Listed below are 9 crystals of space group P4/mmm with their Young's modulus, elastic constant C13 and volume per atom, all calculated in VASP 6.6.1 with PBE.

| crystal | Young's modulus (GPa) | C13 (GPa) | volume per atom (Å³) |
|---|---|---|---|
| TiAlCo2 | 231.2 | 131.1 | 12.5 |
| Ba2TaAlO6 | 254.2 | 99.5 | 13.3 |
| YAlN2 | 313.7 | 98.7 | 12.2 |
| GaAs | 40.6 | 30.8 | 20.3 |
| Mg2CdAsCl3 | 70.1 | 30.4 | 22.9 |
| Mg2CdPI2Cl | 58.5 | 21.2 | 27.0 |
| SrLi4Se2Br2 | 28.0 | 14.8 | 26.1 |
| GeSnSeS | 81.3 | 12.8 | 24.1 |
| Cs2IBr | 14.5 | 4.5 | 46.6 |

A higher Young's modulus mostly goes with a smaller volume per atom. One exception is GeSnSeS. It has a higher Young's modulus than GaAs, 81.3 GPa against 40.6 GPa, but a larger volume per atom, 24.1 Å³ against 20.3 Å³. The highest Young's modulus is found for YAlN2 and the lowest for Cs2IBr, with 313.7 GPa and 14.5 GPa.

PBE tends to give slightly larger volumes than measured. The resulting densities are slightly too low. Calculations of this kind do not show whether all of these crystals can be made, and some exist only on paper.